### Table of defect formation energy, maximum shift of a host atom, density of states near the Fermi level and outward shift of the neighbours, point defects in crystals that contain tungsten

Calculations with PBEsol in VASP 6.6.1 were carried out for 10 point defects in crystals that contain tungsten. The table gives the resulting defect formation energy, maximum shift of a host atom, density of states near the Fermi level and outward shift of the neighbours.

```json
[
  {"crystal": "HfWSi4Sn2O16", "crystal structure": "P-4m2", "defect": "Hf-on-Si antisite (site 2 of 3), cell of 24 atoms", "defect formation energy (eV)": -0.5, "max. shift of a host atom (Å)": 0.671, "DOS within 0.4 eV of the Fermi level (states/eV per atom)": 0.2, "mean outward shift of neighbours (Å)": 0.2},
  {"crystal": "TaWMoN3", "crystal structure": "P3m1", "defect": "Mo vacancy, cell of 23 atoms", "defect formation energy (eV)": -0.6, "max. shift of a host atom (Å)": 0.093, "DOS within 0.4 eV of the Fermi level (states/eV per atom)": 0.3, "mean outward shift of neighbours (Å)": 0.0},
  {"crystal": "WSiC2", "crystal structure": "P3m1", "defect": "Si-on-W antisite (site 2 of 2), −0.5% biaxial strain in the (0001) plane, cell of 32 atoms", "defect formation energy (eV)": -0.5, "max. shift of a host atom (Å)": 0.325, "DOS within 0.4 eV of the Fermi level (states/eV per atom)": 0.3, "mean outward shift of neighbours (Å)": -0.1},
  {"crystal": "WMoC2", "crystal structure": "Pmm2", "defect": "W vacancy, cell of 31 atoms", "defect formation energy (eV)": 6.6, "max. shift of a host atom (Å)": 0.106, "DOS within 0.4 eV of the Fermi level (states/eV per atom)": 0.3, "mean outward shift of neighbours (Å)": 0.1},
  {"crystal": "ReWO6", "crystal structure": "Cmmm", "defect": "O vacancy (site 2 of 6), cell of 23 atoms", "defect formation energy (eV)": 4.1, "max. shift of a host atom (Å)": 0.362, "DOS within 0.4 eV of the Fermi level (states/eV per atom)": 0.3, "mean outward shift of neighbours (Å)": 0.2},
  {"crystal": "WMo3N4", "crystal structure": "P-6m2", "defect": "N vacancy (next to 6 Mo), cell of 31 atoms", "defect formation energy (eV)": 1.8, "max. shift of a host atom (Å)": 0.059, "DOS within 0.4 eV of the Fermi level (states/eV per atom)": 0.4, "mean outward shift of neighbours (Å)": 0.0},
  {"crystal": "WMo", "crystal structure": "CsCl type", "defect": "Mo vacancy, cell of 31 atoms", "defect formation energy (eV)": 3.4, "max. shift of a host atom (Å)": 0.026, "DOS within 0.4 eV of the Fermi level (states/eV per atom)": 0.5, "mean outward shift of neighbours (Å)": 0.0},
  {"crystal": "TaCo6W", "crystal structure": "P4/mmm", "defect": "Co vacancy (next to 8 Co and 4 Ta), −3.6% biaxial strain in the (001) plane, cell of 31 atoms", "defect formation energy (eV)": 1.6, "max. shift of a host atom (Å)": 0.102, "DOS within 0.4 eV of the Fermi level (states/eV per atom)": 0.9, "mean outward shift of neighbours (Å)": 0.0},
  {"crystal": "Ru6WMo", "crystal structure": "P-6m2", "defect": "W-on-Ru antisite (site 2 of 2), cell of 24 atoms", "defect formation energy (eV)": 0.5, "max. shift of a host atom (Å)": 0.098, "DOS within 0.4 eV of the Fermi level (states/eV per atom)": 0.9, "mean outward shift of neighbours (Å)": 0.0},
  {"crystal": "TiW", "crystal structure": "CsCl type", "defect": "W-on-Ti antisite, cell of 32 atoms", "defect formation energy (eV)": -0.7, "max. shift of a host atom (Å)": 0.023, "DOS within 0.4 eV of the Fermi level (states/eV per atom)": 1.4, "mean outward shift of neighbours (Å)": 0.0}
]
```

Of the crystals in the table, the Hf-on-Si antisite in HfWSi4Sn2O16 has the largest maximum shift of a host atom (0.671 Å) and the W-on-Ti antisite in TiW the smallest (0.023 Å). In most cases, a crystal with a higher density of states near the Fermi level has a smaller maximum shift of a host atom. The Co vacancy in TaCo6W and the N vacancy in WMo3N4 run against this tendency. The Co vacancy in TaCo6W has the higher density of states near the Fermi level of the two (0.9 states/eV per atom against 0.4 states/eV per atom), yet its maximum shift of a host atom is larger (0.102 Å against 0.059 Å). Averaged over the 5 crystals that contain molybdenum, the maximum shift of a host atom is 0.076 Å. For the others the average is 0.297 Å.

The energies listed are those of neutral defects, referenced to atoms exchanged with the pure elements.